## Worked example: minimum direct gaps of crystals of three elements

Consider the following 8 crystals of three elements. Their minimum direct gaps were calculated using Quantum ESPRESSO 7.5 at the rSCAN level, and the results are given in the table. All geometries were taken from earlier relaxations with r2SCAN. The mean atomic mass listed here is fixed by the formula and is not part of the computed data.

| crystal | structure | minimum direct gap (eV) | mean atomic mass (u) |
|---|---|---|---|
| KIO3 | P1 | 3.29 | 42.8 |
| YOF | R-3m | 5.50 | 41.3 |
| W3MoO12 | Cm | 1.31 | 52.5 |
| RbCdCl3 | P6_3mc | 4.01 | 60.8 |
| RbNbO3 | Amm2 | 3.63 | 45.3 |
| BaAg2O2 | I4_1/amd | 2.10 | 77.0 |
| ZrSiO4 | P4/nbm | 3.94 | 30.6 |
| BaZrO3 | cubic perovskite | 3.98 | 55.3 |

Looking down the minimum direct gap column, the values run from 1.31 eV for W3MoO12 up to 5.50 eV for YOF. The minimum direct gap does not follow the mean atomic mass in any obvious way here.